For 7 films that contain nitrogen, the surface energy, band gap and work function were calculated in Quantum ESPRESSO 7.5 with PBEsol, and the table collects the results.

```
crystal	crystal structure	film	surface energy (J/m²)	band gap (eV)	work function (eV)
WMoN2(100)	Imm2	8.5 Å	2.16	0.0	4.5
Zr2AlN(10-10)	P6_3/mmc	5.6 Å	2.17	0.0	4.1
NbVCN(11-20)	P3m1	7.2 Å	2.92	0.0	4.0
HfTiN(010)	Cmmm	3.7 Å	2.72	0.0	3.8
Zr2CN(10-10)	R-3m	5.7 Å	3.44	0.0	3.8
HfTiCN(11-20)	R3m	6.3 Å	3.36	0.0	3.5
Zr6CN5(010)	Cmmm	6.9 Å	1.49	0.0	2.5
```

Across the table, the surface energy gave no clear indication of the work function. At the top of the range in surface energy stood Zr2CN(10-10) with 3.44 J/m², and at the bottom Zr6CN5(010) with 1.49 J/m².